This table holds minimum direct gaps of 11 crystals that contain bromine. None of it is measured. I calculated everything with MS2 in VASP. Before computing the values, I relaxed the structures with PBE. The mean atomic mass is not computed. I derived it from the formula.

```json
[
  {"crystal": "Li4Br3Cl (Pm-3m)", "mean atomic mass (u)": 38, "minimum direct gap (eV)": 6.077},
  {"crystal": "Rb4Br3Cl (Pm-3m)", "mean atomic mass (u)": 77, "minimum direct gap (eV)": 4.972},
  {"crystal": "Na4Br3Cl (Pm-3m)", "mean atomic mass (u)": 46, "minimum direct gap (eV)": 4.967},
  {"crystal": "Na2BrCl (R-3m)", "mean atomic mass (u)": 40, "minimum direct gap (eV)": 4.862},
  {"crystal": "Ag4Br3Cl (Pm-3m)", "mean atomic mass (u)": 88, "minimum direct gap (eV)": 3.008},
  {"crystal": "KAgIBr (R3m)", "mean atomic mass (u)": 88, "minimum direct gap (eV)": 2.601},
  {"crystal": "NaAgIBr (R3m)", "mean atomic mass (u)": 84, "minimum direct gap (eV)": 2.412},
  {"crystal": "Cs2CaSnBr6 (P4/mmm)", "mean atomic mass (u)": 90, "minimum direct gap (eV)": 1.418},
  {"crystal": "Cu2IBr (Pmc2_1)", "mean atomic mass (u)": 83, "minimum direct gap (eV)": 0.990},
  {"crystal": "CuAgIBr (R3m)", "mean atomic mass (u)": 95, "minimum direct gap (eV)": 0.868},
  {"crystal": "MgHgAsBr (P3m1)", "mean atomic mass (u)": 95, "minimum direct gap (eV)": 0.267}
]
```

Of all entries, Li4Br3Cl has the largest minimum direct gap (6.077 eV) and MgHgAsBr the smallest (0.267 eV). Crystals with a higher mean atomic mass mostly have a smaller minimum direct gap. Compare Ag4Br3Cl and Cu2IBr. The mean atomic mass of Ag4Br3Cl is higher (88 u against 83 u), but its minimum direct gap, 3.008 eV, is larger than that of Cu2IBr, 0.990 eV. Averaged over the 5 crystals that contain chlorine, the minimum direct gap is 4.777 eV. For the others it is 1.426 eV.